We calculated the band gaps of 7 crystals of space group Pn-3m with r2SCAN+D3(BJ), using GPAW 26.7.0, and list them in the following table. Lattice parameters and atomic positions were fixed at the values from an r2SCAN relaxation. The listed mean atomic mass derives from composition alone, not from the calculations.

```
crystal  band gap (eV)  mean atomic mass (u)
Au2O              0.24                 136.6
Cu2S              1.66                  53.1
Ag2O              0.24                  77.2
Cu2O              0.78                  47.7
Li2S              3.39                  15.3
In2S              0.00                  87.2
In2O              0.00                  81.9
```

Across the table, a larger band gap generally occurs with a lower mean atomic mass. The trend does not hold for Au2O and In2O, among others: Au2O has the larger band gap of the two (0.24 eV against 0.00 eV) but a higher mean atomic mass (136.6 u against 81.9 u). The 3 crystals that contain sulfur have a mean band gap of 1.68 eV, the others one of 0.32 eV.